A table of Debye temperature, minimum optical phonon frequency, maximum zone-centre phonon frequency without LO shift and Poisson's ratio for crystals of space group Pmm2

In this example we consider 8 crystals of space group Pmm2. For each of them the Debye temperature, minimum optical phonon frequency, maximum zone-centre phonon frequency without LO shift and Poisson's ratio were calculated at the MACE-MPA-0 level using MACE, and the results are collected in the following table.

\begin{tabular}{lrrrr}
\hline
crystal & elastic Debye temperature (K) & min. optical phonon at Γ (cm⁻¹) & max. phonon at Γ, no LO shift (cm⁻¹) & Poisson's ratio \\
\hline
Zn5Pt3 & 233 & 59.9 & 199.16 & 0.372 \\
Ta2WMoN4 & 520 & 85.4 & 559.16 & 0.334 \\
ZnCdFeNi & 277 & 81.0 & 223.90 & 0.353 \\
Nb3Co3Ru5Mo & 374 & 40.0 & 213.63 & 0.350 \\
Ni2AgAu & 263 & 77.1 & 205.85 & 0.347 \\
Co6NiPd & 450 & 95.5 & 280.73 & 0.304 \\
Ag12Sn3Sb & 174 & 35.7 & 130.15 & 0.371 \\
SrZr2PbO6 & 383 & 50.3 & 718.95 & 0.324 \\
\hline
\end{tabular}

There is a general tendency for the Debye temperature to be lower where the Poisson's ratio is higher. The trend does not hold for Zn5Pt3 and Ag12Sn3Sb. Although the Poisson's ratio of Zn5Pt3 is higher (0.372 compared with 0.371), its Debye temperature of 233 K is higher than the 174 K of Ag12Sn3Sb. Among these crystals, the Poisson's ratio is highest for Zn5Pt3 and lowest for Co6NiPd, with values of 0.372 and 0.304 respectively.